### Table of density, bulk modulus, Poisson's ratio and longitudinal speed of sound for crystals that contain nitrogen

Below are 7 crystals that contain nitrogen. For each, the table gives density, bulk modulus, Poisson's ratio and longitudinal speed of sound as calculated with r2SCAN+D3(BJ) in VASP.

| crystal | structure | density (g/cm³) | bulk modulus (GPa) | Poisson's ratio | longitudinal speed of sound (km/s) |
|---|---|---|---|---|---|
| InN | wurtzite | 6.9 | 142.61 | 0.3248 | 5.62 |
| AlIn3N4 | P-43m | 6.3 | 158.62 | 0.3132 | 6.27 |
| AlGaIn2N4 | P-42m | 6.1 | 172.43 | 0.2969 | 6.77 |
| GaN | wurtzite | 6.1 | 201.33 | 0.2596 | 7.61 |
| InBN2 | P-4m2 | 6.4 | 225.84 | 0.2815 | 7.70 |
| Ga3AlN4 | P-43m | 5.5 | 207.86 | 0.2656 | 8.13 |
| Al4PN3 | P-43m | 3.0 | 166.95 | 0.2586 | 9.89 |

The highest Poisson's ratio is that of InN, at 0.3248. The lowest Poisson's ratio is that of Al4PN3, at 0.2586. Poisson's ratio and longitudinal speed of sound tend to move in opposite directions. Where the Poisson's ratio is higher, the longitudinal speed of sound is mostly lower. Compare InBN2 with GaN. InBN2 has the higher Poisson's ratio (0.2815 against 0.2596), but its longitudinal speed of sound is higher (7.70 km/s against 7.61 km/s).